We calculate the mean nearest-neighbour distance, density and formation energy of 13 crystals that contain zirconium with vdW-DF-cx, running SIESTA, and collect the results in this table.

```
crystal              mean nearest-neighbour distance (Å)  density (g/cm³)  formation energy (eV/atom)
ZrHfO4 (P2_1/c)                                   2.0870             7.29                       -3.66
ZrTiO4 (P-4m2)                                    1.9939             5.34                       -3.41
PbZrO3 (Pnma)                                     2.1985             8.13                       -2.72
ZrMnBr2O2 (Pmm2)                                  2.2668             4.58                       -2.21
ZrGe2SnO8 (P-1)                                   1.9362             6.47                       -2.19
ZrTiN (Pmn2_1)                                    2.1375             6.04                       -1.55
ZrHfCN (P3m1)                                     2.2945            10.03                       -1.49
ZrBN2Cl (I-4m2)                                   1.8036             4.02                       -1.45
Zr2TiTaSi4 (Pm)                                   2.5426             6.69                       -0.81
ZrTaTe4 (P2/m)                                    2.8339             7.72                       -0.59
Zr3Al2W3C4 (P3m1)                                 2.2905             9.39                       -0.51
Zr2HfTi3H6 (Pm)                                   1.9064             6.28                       -0.45
Zr10AlSnPb6 (P-31m)                               2.9166             9.49                       -0.41
```

The mean nearest-neighbour distance ranges from 1.8036 Å for ZrBN2Cl to 2.9166 Å for Zr10AlSnPb6. In most cases, a crystal whose mean nearest-neighbour distance is larger also has a higher density.

ZrMnBr2O2 and ZrGe2SnO8 run against this tendency: ZrMnBr2O2 has the larger mean nearest-neighbour distance (2.2668 Å against 1.9362 Å), yet its density is lower (4.58 g/cm³ against 6.47 g/cm³). ZrMnBr2O2 and ZrHfCN have nearly the same mean nearest-neighbour distance (2.2668 Å and 2.2945 Å) but clearly different densities (4.58 g/cm³ and 10.03 g/cm³).